## Worked example: maximum atomic spin moment and density of states at the Fermi level for crystals that contain zinc

The maximum atomic spin moment and density of states at the Fermi level of 7 crystals that contain zinc are given below. These values come from calculations with r2SCAN in the unnamed plane-wave code. The crystal structures were relaxed beforehand with PBEsol. The mean atomic masses require no calculation. They are taken from the formulas.

| crystal | structure | max. spin moment of an atom (μB) | mean atomic mass (u) | DOS at the Fermi level (states/eV per atom) |
|---|---|---|---|---|
| Sr2Mn2ZnSb3 | I4mm | 3.736 | 89.5 | 0.26 |
| Sr2Mn2ZnBi3 | I4mm | 3.839 | 122.2 | 0.29 |
| Sr2Mn2ZnAs3 | I4mm | 3.300 | 71.9 | 0.42 |
| Sr2Mn2ZnSn3 | I4mm | 3.705 | 88.3 | 0.55 |
| Sr2Mn2ZnPb3 | I4mm | 3.804 | 121.5 | 0.61 |
| EuZn2AlPt | Imm2 | 6.731 | 101.0 | 0.63 |
| Pr2TiZnO6 | Fm-3m | 1.978 | 49.1 | 2.15 |

The largest maximum atomic spin moment in the table belongs to EuZn2AlPt, at 6.731 μB. The smallest belongs to Pr2TiZnO6, at 1.978 μB. A tendency appears when we sort by the mean atomic mass. As the mean atomic mass becomes higher, the maximum atomic spin moment mostly becomes larger. An example against the trend is Sr2Mn2ZnBi3 compared with EuZn2AlPt. With 122.2 u against 101.0 u, Sr2Mn2ZnBi3 has the higher mean atomic mass. Its maximum atomic spin moment, however, is smaller: 3.839 μB against 6.731 μB. Look at Sr2Mn2ZnAs3 3.300 μB, Sr2Mn2ZnSb3 3.736 μB, Sr2Mn2ZnBi3 3.839 μB. The crystals differ only in one element, which descends its group. The maximum atomic spin moment increases throughout.